### Elastic constant C13, formation energy and elastic constant C11 of crystals of three elements

Below are the elastic constant C13, formation energy and elastic constant C11 for 8 crystals of three elements, calculated with PET-OMat-S as implemented in UPET. Unlike the other columns, the mean atomic mass is simply worked out from the formula.

| crystal | mean atomic mass (u) | C13 (GPa) | formation energy (eV/atom) | C11 (GPa) |
|---|---|---|---|---|
| AlCo6W (P-6m2) | 70.55 | 106.71 | −0.116 | 319.3 |
| Ga3Co2Ir (P4/mmm) | 86.54 | 140.85 | −0.304 | 248.4 |
| FeCoNi2 (I-4m2) | 58.04 | 153.92 | −0.028 | 244.4 |
| Ti2Nb3Ge3 (P6_3/mcm) | 74.04 | 59.15 | −0.589 | 236.9 |
| ZrCo2Si6 (P-3m1) | 41.96 | 83.86 | −0.433 | 207.7 |
| Al3CuPt (I4mm) | 67.91 | 106.13 | −0.417 | 179.6 |
| Si5Sn3C4 (P3m1) | 45.38 | 46.57 | 0.526 | 160.4 |
| AgAuSn2 (P3m1) | 135.56 | 45.00 | −0.104 | 71.2 |

AlCo6W has the highest elastic constant C11 in the table at 319.3 GPa, while AgAuSn2 has the lowest at 71.2 GPa. Crystals with a higher elastic constant C13 tend to have a higher elastic constant C11 as well, though the trend is not strict. One pair that goes against the trend is FeCoNi2 and AlCo6W. The elastic constant C13 is 153.92 GPa for FeCoNi2 and 106.71 GPa for AlCo6W, while the elastic constant C11 is 244.4 GPa and 319.3 GPa, so the elastic constant C11 of FeCoNi2 is lower despite its higher elastic constant C13. AlCo6W and Al3CuPt are close in elastic constant C13 (106.71 GPa compared with 106.13 GPa) while their elastic constant C11 values, 319.3 GPa and 179.6 GPa, are well apart.